Crystals that contain nickel: degree of spin polarisation near the Fermi level, maximum atomic spin moment and density of states near the Fermi level

Let us work through a set of 13 crystals that contain nickel. Their degree of spin polarisation near the Fermi level, maximum atomic spin moment and density of states near the Fermi level were calculated with the unnamed code at the r2SCAN level and are listed below. A relaxation with PBEsol provided the crystal structures for these calculations. The mean atomic mass is not a result of the calculations. It follows directly from the chemical formula.

```
crystal     structure  degree of spin polarisation (%)  mean atomic mass (u)  max. spin moment of an atom (μB)  DOS within 0.2 eV of the Fermi level (states/eV per atom)
FeNiB            Ima2                             58.4                  41.8                             2.369                                                       0.53
Co3Ni4Pd         P2/m                             69.4                  64.7                             2.030                                                       0.87
FeCo3Ni3Pt      P-4m2                             62.5                  75.5                             2.989                                                       0.77
CoNi6Pt          R-3m                             70.8                  75.8                             2.129                                                       1.00
Fe2CoNiB2        Fmm2                             52.6                  41.8                             2.296                                                       0.57
MnCo4Ni3        P-4m2                             57.1                  58.3                             3.299                                                       0.72
CoNiB            Ima2                             50.7                  42.8                             1.270                                                       0.73
Co2Ni2Pt          R3m                             68.6                  86.1                             2.004                                                       0.88
FeNi3Ir3Ge       P4mm                              3.2                 110.2                             3.175                                                       0.76
Co2Ni2Cu         R-3m                             70.3                  59.8                             1.945                                                       0.90
Co2Ni3Cu2          Cm                             67.2                  60.1                             1.979                                                       0.89
Fe2Ni5           R-3m                             71.5                  57.9                             2.791                                                       0.96
FeCo2Ni2         C2/m                             70.3                  58.2                             2.863                                                       0.89
```

Of all the crystals listed, Fe2Ni5 has the highest degree of spin polarisation near the Fermi level, 71.5 %, while FeNi3Ir3Ge has the lowest, 3.2 %. Now compare degree of spin polarisation near the Fermi level with density of states near the Fermi level. On the whole, the crystals with a higher degree of spin polarisation near the Fermi level are also the ones whose density of states near the Fermi level is higher. Compare FeNiB and FeNi3Ir3Ge. FeNiB has the higher degree of spin polarisation near the Fermi level, 58.4 % against 3.2 %. But its density of states near the Fermi level, 0.53 states/eV per atom, is lower than the 0.76 states/eV per atom of FeNi3Ir3Ge. Co3Ni4Pd and Co2Ni3Cu2 also go against the tendency. The degree of spin polarisation near the Fermi level of Co3Ni4Pd is higher (69.4 % versus 67.2 %), and still the density of states near the Fermi level of Co3Ni4Pd, at 0.87 states/eV per atom, is lower than that of Co2Ni3Cu2, at 0.89 states/eV per atom. If we pick out the 10 crystals that contain cobalt, their mean degree of spin polarisation near the Fermi level is 64.0 %, compared with 44.4 % for the remaining ones.